## Table of defect formation energy and maximum shift of a host atom for point defects in crystals that contain fluorine

The table below lists the defect formation energy and maximum shift of a host atom of 8 point defects in crystals that contain fluorine, all calculated with SevenNet-l3i5 in SevenNet.

```
crystal      crystal structure                                       defect  defect formation energy (eV)  max. shift of a host atom (Å)
Zr3PbO4F6                Fm-3m             O interstitial, cell of 29 atoms                          3.38                          0.167
KMgF3         cubic perovskite                  F vacancy, cell of 34 atoms                          5.77                          0.180
CaCuF4                  I4/mcm                 Cu vacancy, cell of 23 atoms                          4.41                          0.259
BaZnPF                  P4/nmm           P-on-Zn antisite, cell of 32 atoms                          2.33                          0.269
Cs2Tl2Cl3F3                R3m  Cs vacancy (12-fold site), cell of 29 atoms                          4.08                          0.619
PaNa3F8                 I4/mmm            Pa interstitial, cell of 25 atoms                          1.09                          0.624
KAlF4                   P4/mbm             F interstitial, cell of 25 atoms                          0.96                          0.658
KBe2BO3F2                  R32            Li interstitial, cell of 37 atoms                         -0.55                          0.697
```

The values of maximum shift of a host atom span the interval between the O interstitial in Zr3PbO4F6, at 0.167 Å, and the Li interstitial in KBe2BO3F2, at 0.697 Å. Crystals with a higher defect formation energy tend to have a smaller maximum shift of a host atom, although the relation is not strict. A case that does not fit is that of the Cu vacancy in CaCuF4 and the O interstitial in Zr3PbO4F6. The defect formation energy is 4.41 eV for the Cu vacancy in CaCuF4 and 3.38 eV for the O interstitial in Zr3PbO4F6, and the maximum shift of a host atom is 0.259 Å and 0.167 Å, so the crystal with the higher defect formation energy here has the larger maximum shift of a host atom. These are neutral defects, and their energies assume that atoms are exchanged with the pure elements.